This table covers 10 point defects in crystals that contain iron. The columns give density of states near the Fermi level and maximum atomic spin moment, calculated with rSCAN in VASP 6.6.1. The structures used here come from a relaxation with PBEsol. That step came first.

| crystal | crystal structure | defect | DOS within 0.4 eV of the Fermi level (states/eV per atom) | max. spin moment of an atom (μB) |
|---|---|---|---|---|
| FePt | P4/mmm | H interstitial, cell of 33 atoms | 0.636 | 3.25 |
| FeCo2Ni | P4/mmm | 25% Cu | 0.785 | 2.91 |
| Fe3Ni | Fm-3m | Ni vacancy, cell of 31 atoms | 0.560 | 2.99 |
| AlFe2B2 | Cmmm | 25% N | 0.502 | 1.71 |
| TiFe2Sn | Heusler | 25% Co | 0.794 | 2.06 |
| CaTaFe4 | F-43m | Hf-doped, cell of 24 atoms | 0.527 | 2.25 |
| FeNi | WC type | Ni-on-Fe antisite, cell of 36 atoms | 0.775 | 2.79 |
| ZrFe2 | cubic Laves | Zr-on-Fe antisite, cell of 24 atoms | 0.655 | 2.19 |
| YFe3 | R-3m | 11.1% Co | 0.678 | 2.55 |
| Fe2O3 | R-3c | Li interstitial, cell of 41 atoms | 0.684 | 3.47 |

TiFe2Sn with 25% Co has the highest density of states near the Fermi level in the table, 0.794 states/eV per atom. The lowest density of states near the Fermi level belongs to AlFe2B2 with 25% N, with 0.502 states/eV per atom. No clear link between the density of states near the Fermi level and the maximum atomic spin moment appears here. YFe3 with 11.1% Co and the Li interstitial in Fe2O3 have nearly the same density of states near the Fermi level, 0.678 states/eV per atom and 0.684 states/eV per atom. Their maximum atomic spin moment differs clearly: 2.55 μB against 3.47 μB.